**Crystals of space group P-4m2 that contain fluorine: calculated shear modulus, elastic constant C12, elastic constant C11 and formation energy**

The shear modulus, elastic constant C12, elastic constant C11 and formation energy given below for 6 crystals of space group P-4m2 that contain fluorine were obtained from PBEsol calculations performed with VASP 6.6.1.

```
crystal,shear modulus (GPa),C12 (GPa),C11 (GPa),formation energy (eV/atom)
HfMoN2F2,81.51,240.6,354.78,-1.61
Sr2CdSe2F2,27.83,24.5,105.83,-2.44
Ba2CdSe2F2,24.84,25.6,93.79,-2.45
Co2NF,24.92,61.4,251.21,-0.46
Ca2CdSe2F2,29.22,26.1,117.09,-2.40
ZrHfN2F2,81.20,237.0,328.13,-2.45
```

The shear modulus and the elastic constant C11 are positively correlated in this set, in that a higher shear modulus usually goes together with a higher elastic constant C11. Sr2CdSe2F2 and Co2NF depart from this trend: Sr2CdSe2F2 has the higher shear modulus (27.83 GPa against 24.92 GPa), yet its elastic constant C11 is lower (105.83 GPa against 251.21 GPa). Averaged over the 3 crystals that contain selenium, the shear modulus is 27.30 GPa. For the other crystals the average is 62.54 GPa. The values Ca2CdSe2F2 29.22 GPa, Sr2CdSe2F2 27.83 GPa, Ba2CdSe2F2 24.84 GPa show a monotonic decrease in the shear modulus as the varying element descends its group. A similar shear modulus does not imply a similar elastic constant C11: Ba2CdSe2F2 and Co2NF have a shear modulus of 24.84 GPa and 24.92 GPa respectively, whereas their elastic constants C11 are 93.79 GPa and 251.21 GPa.